The volume per atom, elastic constant C12 and elastic constant C44 of crystals of space group P4/mmm that contain cobalt

The table lists the volume per atom, elastic constant C12 and elastic constant C44 of 15 crystals of space group P4/mmm that contain cobalt, calculated with MACE-MPA-0 in MACE 0.3.16.

| crystal | volume per atom (Å³) | C12 (GPa) | C44 (GPa) |
|---|---|---|---|
| Co2RhW | 12.689 | 186.21 | 191.8 |
| CoRu2Mo | 13.480 | 198.09 | 169.9 |
| Co3Pt2W5 | 14.066 | 193.13 | 153.2 |
| GaFe3Co4 | 11.765 | 77.21 | 147.4 |
| TiTaCo6 | 11.932 | 162.81 | 142.8 |
| CoNiB2 | 7.668 | 274.70 | 133.0 |
| Al6Co5Rh | 11.923 | 128.37 | 132.3 |
| ZnFeCo2 | 11.938 | 143.45 | 119.2 |
| AlCoCu2 | 12.124 | 153.78 | 99.2 |
| KGdCo2O6 | 11.102 | 82.48 | 86.0 |
| TiCo6AgC2 | 10.680 | 112.80 | 68.4 |
| Ti2MnCo | 12.999 | 105.69 | 65.9 |
| Co2PdIrSi8 | 14.297 | 106.17 | 56.9 |
| Sc2CoSn | 19.047 | 33.83 | 34.3 |
| Ca2Co2O5 | 11.911 | 160.84 | 30.2 |

The volume per atom does not rise or fall with the elastic constant C12 in any consistent manner here. The largest volume per atom belongs to Sc2CoSn, at 19.047 Å³. The smallest volume per atom belongs to CoNiB2, at 7.668 Å³.